Calculated bulk modulus, density and shear modulus are given here for 15 crystals of space group I4/mmm. The method is PET-OMAD-S, and the program is UPET.

| crystal | bulk modulus (GPa) | density (g/cm³) | shear modulus (GPa) |
|---|---|---|---|
| In2AuSn2 | 54.43 | 9.233 | 9.91 |
| ZrBe12 | 118.94 | 2.843 | 116.73 |
| SrRh2P2 | 81.99 | 6.591 | 36.64 |
| BaRh2P2 | 86.56 | 7.002 | 49.54 |
| TaMo2 | 234.72 | 12.890 | 83.68 |
| Te5Se3 | 62.94 | 6.630 | 14.59 |
| TiIr3 | 298.86 | 18.370 | 180.60 |
| BaRu2As2 | 77.12 | 7.807 | 38.88 |
| BaAl4 | 50.00 | 3.551 | 25.75 |
| CaRh2P2 | 140.18 | 6.700 | 76.16 |
| Ti2TaNbAl4 | 126.51 | 6.161 | 60.31 |
| Re2Si | 300.51 | 16.510 | 136.96 |
| BaCu2Se2 | 59.64 | 6.786 | 23.74 |
| Pt5Rh3 | 267.57 | 18.513 | 105.77 |
| SnPb4Se5 | 48.21 | 7.950 | 21.72 |

The shear modulus is highest for TiIr3 (180.60 GPa). It is lowest for In2AuSn2 (9.91 GPa). Where the bulk modulus is higher, the shear modulus is usually higher too. The tendency fails for Te5Se3 and BaAl4. The bulk modulus is 62.94 GPa for Te5Se3 and 50.00 GPa for BaAl4. The shear modulus is 14.59 GPa for Te5Se3 and 25.75 GPa for BaAl4, so that of Te5Se3 is lower. Split the table by whether the crystals contain selenium. The 3 that do have a mean shear modulus of 20.02 GPa. The others have a mean of 76.74 GPa. The series CaRh2P2 76.16 GPa, SrRh2P2 36.64 GPa, BaRh2P2 49.54 GPa differs in one element only, taken from one group. The shear modulus shows no steady trend along it.